For 12 crystals of space group Pc that contain oxygen, lattice parameter a and formation energy were calculated with PBE using VASP 6.6.1. The results are tabulated below. Unlike the other columns, the mean atomic mass comes from the formula alone.

| crystal | mean atomic mass (u) | a (Å) | formation energy (eV/atom) |
|---|---|---|---|
| Al3InO6 | 29.2 | 5.0028 | -2.5442 |
| HfVO4 | 48.9 | 4.9125 | -2.9089 |
| ZrHfO4 | 55.6 | 5.1663 | -3.5135 |
| Sc3InO6 | 34.6 | 5.4223 | -2.9864 |
| MgZn3O4 | 35.6 | 5.6586 | -1.7379 |
| ZrWN2O2 | 55.8 | 5.0820 | -1.6954 |
| ZrTiO4 | 33.8 | 4.9996 | -3.2400 |
| TiWO4 | 49.3 | 4.9560 | -2.3256 |
| WPbO5 | 67.3 | 3.7939 | -1.5009 |
| HfNbO4 | 55.9 | 5.1034 | -3.0026 |
| ScTaO4 | 48.3 | 5.0752 | -3.1625 |
| ReMoN2O2 | 57.0 | 5.0145 | -0.7505 |

Of the crystals listed, MgZn3O4 has the largest lattice parameter a (5.6586 Å) and WPbO5 the smallest lattice parameter a (3.7939 Å). No clear link between the lattice parameter a and the formation energy appears here.

The 3 crystals that contain tungsten have a mean lattice parameter a of 4.6106 Å, the others one of 5.1506 Å. With almost equal lattice parameter a, 5.0820 Å for ZrWN2O2 and 5.0752 Å for ScTaO4, the two differ clearly in formation energy: -1.6954 eV/atom against -3.1625 eV/atom.